## Results for sheets that contain tellurium: mean nearest-neighbour distance, density of states near the Fermi level, energy above the bulk and layer spacing

The following table presents the mean nearest-neighbour distance, density of states near the Fermi level, energy above the bulk and layer spacing of 12 sheets that contain tellurium, as calculated with LDA using SIESTA 5.4.2.

| crystal | form | mean nearest-neighbour distance (Å) | DOS within 0.2 eV of the Fermi level (states/eV per atom) | energy above the bulk (J/m²) | layer spacing (Å) |
|---|---|---|---|---|---|
| TiGePTe2 | 3 layers | 2.65 | 0.4 | 0.39 | 9.93 |
| GeTeSe | 2 layers | 2.68 | 0.7 | 0.38 | 6.23 |
| Cu2TeS | 3 layers | 2.36 | 0.6 | 0.72 | 5.48 |
| MoTe2 | 2 layers | 2.73 | 0.3 | 0.33 | 6.75 |
| PtTe | 2 layers | 2.62 | 0.5 | 0.67 | 6.50 |
| GaIn2Te4 | 2 layers | 2.77 | 0.5 | 0.28 | 14.16 |
| Pt2TeS | 2 layers | 2.46 | 0.5 | 0.66 | 6.40 |
| NiTe | 3 layers | 2.47 | 0.7 | 0.64 | 6.56 |
| ZrTeSe | 2 layers | 2.73 | 0.2 | 0.30 | 6.32 |
| NbWTe4 | 4 layers | 2.76 | 0.4 | 0.44 | 6.66 |
| Ni2TeSe | 2 layers | 2.39 | 1.0 | 0.75 | 5.49 |
| HfTe2 | 3 layers | 2.85 | 0.3 | 0.37 | 6.54 |

Crystals with a larger mean nearest-neighbour distance generally have a lower energy above the bulk, although the relation is not strict. A counterexample is provided by NbWTe4 and GeTeSe. With a mean nearest-neighbour distance of 2.76 Å, NbWTe4 exceeds the 2.68 Å of GeTeSe in this respect, yet its energy above the bulk is higher: 0.44 J/m², as opposed to 0.38 J/m² for GeTeSe. The values of the energy above the bulk span the interval between 0.28 J/m², found for GaIn2Te4, and 0.75 J/m², found for Ni2TeSe.